Calculated values of the lattice parameter c and volume per atom are presented for 12 crystals of the WC type. The calculations were carried out with GPAW at the PBE level.

| crystal | c (Å) | volume per atom (Å³) |
|---|---|---|
| NiCu | 4.175 | 11.4 |
| ScN | 2.824 | 11.8 |
| LiRh | 4.377 | 13.5 |
| CuIr | 4.353 | 13.6 |
| LiIr | 4.417 | 13.6 |
| NiAg | 4.454 | 14.4 |
| NiAu | 4.373 | 14.9 |
| TiS | 3.221 | 14.9 |
| TaS | 3.344 | 15.5 |
| ZrTe | 3.880 | 24.1 |
| YZr | 5.377 | 27.2 |
| TiSn | 2.919 | 29.2 |

For the crystals listed, knowledge of the lattice parameter c gives little indication of the volume per atom. The series NiCu 11.4 Å³, NiAg 14.4 Å³, NiAu 14.9 Å³ differs only in one element, taken from successive rows of the same group, and shows a steady increase in the volume per atom. TiSn shows the largest volume per atom of the set (29.2 Å³). At the other end lies NiCu, with 11.4 Å³.